**Mean nearest-neighbour distance and layer spacing across sheets that contain sulfur**

The table lists mean nearest-neighbour distance and layer spacing for 17 sheets that contain sulfur, calculated at the PBE+D3(BJ) level with GPAW.

| crystal | form | mean nearest-neighbour distance (Å) | layer spacing (Å) |
|---|---|---|---|
| MoTeS | parallel, S over Te | 2.52 | 7.06 |
| ZnAl2S4 | parallel, S over Al | 2.28 | 11.69 |
| TiSeS | turned 180°, S over Ti | 2.45 | 5.89 |
| ReMo3S8 | 2 layers | 2.39 | 6.02 |
| WSeS | turned 180°, S over W | 2.45 | 6.25 |
| NbTeS | 2 layers | 2.57 | 6.37 |
| HfVS4 | 2 layers | 2.41 | 5.62 |
| TaS2 | turned 180°, S over S | 2.47 | 6.49 |
| Pt3Se4S2 | 2 layers | 2.46 | 4.93 |
| PtTeS | 3 layers | 2.56 | 5.43 |
| GeSnS4 | 3 layers | 2.28 | 5.44 |
| TaTeS | 3 layers | 2.58 | 6.39 |
| TaInSe2S2 | 2 layers | 2.52 | 5.86 |
| Ta2WS6 | 2 layers | 2.43 | 5.95 |
| MoS2 | 5 layers | 2.40 | 6.01 |
| TiS2 | parallel, S over a deeper S | 2.41 | 5.58 |
| ZrPbS2F2 | 3 layers | 2.44 | 7.64 |

Mean nearest-neighbour distance and layer spacing show no clear relation in this table.